Listed below are 11 point defects in crystals that contain platinum together with their defect formation energy, outward shift of the neighbours and maximum shift of a host atom. These quantities were computed at the PET-OMat-S+D3(BJ) level, and UPET 0.3.1 was used for all calculations.

```json
[
  {"crystal": "PtSnTe2S2", "crystal structure": "Cm", "defect": "Pt vacancy, cell of 23 atoms", "defect formation energy (eV)": 1.90, "mean outward shift of neighbours (Å)": -0.16, "max. shift of a host atom (Å)": 2.077},
  {"crystal": "PtSn2S6", "crystal structure": "P-3m1", "defect": "Pt vacancy, cell of 35 atoms", "defect formation energy (eV)": 3.79, "mean outward shift of neighbours (Å)": -0.16, "max. shift of a host atom (Å)": 0.782},
  {"crystal": "PtSnS4", "crystal structure": "P2/m", "defect": "Sn vacancy, cell of 23 atoms", "defect formation energy (eV)": 4.52, "mean outward shift of neighbours (Å)": -0.05, "max. shift of a host atom (Å)": 0.555},
  {"crystal": "Pt2Sn2SeS7", "crystal structure": "P3m1", "defect": "Sn vacancy (next to 6 S), cell of 35 atoms", "defect formation energy (eV)": 5.02, "mean outward shift of neighbours (Å)": -0.08, "max. shift of a host atom (Å)": 0.518},
  {"crystal": "PtP2", "crystal structure": "Pa-3", "defect": "P vacancy, cell of 23 atoms", "defect formation energy (eV)": 3.69, "mean outward shift of neighbours (Å)": -0.05, "max. shift of a host atom (Å)": 0.220},
  {"crystal": "PtSnSe2S2", "crystal structure": "P3m1", "defect": "S vacancy (next to 3 Pt), cell of 23 atoms", "defect formation energy (eV)": 2.27, "mean outward shift of neighbours (Å)": 0.08, "max. shift of a host atom (Å)": 0.146},
  {"crystal": "ZrPtSi", "crystal structure": "Pnma", "defect": "Pt-on-Zr antisite, cell of 24 atoms", "defect formation energy (eV)": 2.53, "mean outward shift of neighbours (Å)": -0.02, "max. shift of a host atom (Å)": 0.072},
  {"crystal": "PtS2", "crystal structure": "CdI2 type", "defect": "S vacancy, cell of 26 atoms", "defect formation energy (eV)": 1.51, "mean outward shift of neighbours (Å)": -0.02, "max. shift of a host atom (Å)": 0.042},
  {"crystal": "YPtBi", "crystal structure": "half-Heusler", "defect": "Pt-on-Y antisite, cell of 24 atoms", "defect formation energy (eV)": 4.42, "mean outward shift of neighbours (Å)": -0.04, "max. shift of a host atom (Å)": 0.041},
  {"crystal": "V6PtSi", "crystal structure": "Pm-3", "defect": "Si vacancy, cell of 31 atoms", "defect formation energy (eV)": 5.21, "mean outward shift of neighbours (Å)": 0.02, "max. shift of a host atom (Å)": 0.037},
  {"crystal": "TiPtGe", "crystal structure": "half-Heusler", "defect": "Ge vacancy, cell of 23 atoms", "defect formation energy (eV)": 4.04, "mean outward shift of neighbours (Å)": 0.01, "max. shift of a host atom (Å)": 0.026}
]
```

Crystals with a larger outward shift of the neighbours tend to have a smaller maximum shift of a host atom. Contrary to this tendency, the S vacancy in PtSnSe2S2 has a larger outward shift of the neighbours than the Pt-on-Y antisite in YPtBi (0.08 Å against −0.04 Å), while its maximum shift of a host atom is larger (0.146 Å against 0.041 Å). Neutral defects are assumed throughout, and the pure elements serve as the reservoir with which atoms are exchanged.